## Density of states near the Fermi level and mean nearest-neighbour distance of crystals that contain tungsten

For 9 crystals that contain tungsten, the density of states near the Fermi level and mean nearest-neighbour distance were calculated with RPBE. The program used was GPAW 26.7.0. The table below shows the results.

| crystal | DOS within 0.2 eV of the Fermi level (states/eV per atom) | mean nearest-neighbour distance (Å) |
|---|---|---|
| AgW (CsCl type) | 1.31 | 2.8003 |
| TaWSi4 (P4/mmm) | 0.22 | 2.6611 |
| TaAl4W (P4/mmm) | 0.81 | 2.7397 |
| TiW (CsCl type) | 1.73 | 2.7702 |
| WMo (Cmmm) | 0.55 | 2.7531 |
| WMo (R-3m) | 0.79 | 2.7387 |
| WC (zinc blende) | 0.52 | 2.0434 |
| WGe2 (I4/mmm) | 0.30 | 2.7163 |
| TaWGe4 (P4/mmm) | 0.31 | 2.7533 |

TiW has the highest density of states near the Fermi level, 1.73 states/eV per atom. TaWSi4 has the lowest, 0.22 states/eV per atom. In general, the mean nearest-neighbour distance is larger where the density of states near the Fermi level is higher, although there are exceptions. WMo (R-3m) and TaWGe4 do not follow this tendency. WMo (R-3m) has the higher density of states near the Fermi level (0.79 states/eV per atom against 0.31 states/eV per atom), but its mean nearest-neighbour distance is smaller (2.7387 Å against 2.7533 Å).